Lattice parameter b and lattice parameter a in crystals of space group P2_12_12_1, calculated values

The lattice parameter b and lattice parameter a of 6 crystals of space group P2_12_12_1 are given below. Each value is a calculated result. The calculations used PBEsol in GPAW.

```
crystal	b (Å)	a (Å)
NaAs	6.1886	5.9211
PdSeS	5.7187	5.6193
TeO2	4.8980	4.2870
PbF2	5.1704	5.1150
SnF2	5.0647	5.0332
GeF2	4.9169	4.8854
```

NaAs has the largest lattice parameter a in the table, at 5.9211 Å. TeO2 has the smallest, at 4.2870 Å. Rank the crystals by lattice parameter a. Rank them again by lattice parameter b. The two rankings match without exception.